Crystals of space group Pmmm, density of states near the Fermi level and mean nearest-neighbour distance

For 9 crystals of space group Pmmm, we calculated the density of states near the Fermi level and mean nearest-neighbour distance with PBE, using SIESTA 5.4.2. The results are collected in the following table. Keep in mind that the mean atomic mass comes from the chemical formula, not from the calculations.

| crystal | mean atomic mass (u) | DOS within 0.2 eV of the Fermi level (states/eV per atom) | mean nearest-neighbour distance (Å) |
|---|---|---|---|
| Hf2VMoSi4 | 77 | 0.827 | 2.58 |
| TaNbW2 | 160 | 0.730 | 2.80 |
| CaPdSO | 49 | 0.637 | 2.31 |
| Hf2TiVSi4 | 71 | 0.588 | 2.60 |
| Hf2TiTaSi4 | 87 | 0.548 | 2.64 |
| Hf2TiNbSi4 | 76 | 0.541 | 2.64 |
| Ti2TaNbSi4 | 60 | 0.531 | 2.59 |
| Zn4AuPd2Pt | 108 | 0.275 | 2.69 |
| Zn4Cu2AuPt | 98 | 0.275 | 2.63 |

Looking at the mean nearest-neighbour distance column, the values range from 2.31 Å for CaPdSO up to 2.80 Å for TaNbW2. Crystals with a higher mean atomic mass mostly have a larger mean nearest-neighbour distance as well. Hf2VMoSi4 and Hf2TiVSi4 go against this tendency. With a mean atomic mass of 77 u, Hf2VMoSi4 is above Hf2TiVSi4 (71 u), while the mean nearest-neighbour distance of Hf2VMoSi4, 2.58 Å, is smaller than that of Hf2TiVSi4, 2.60 Å.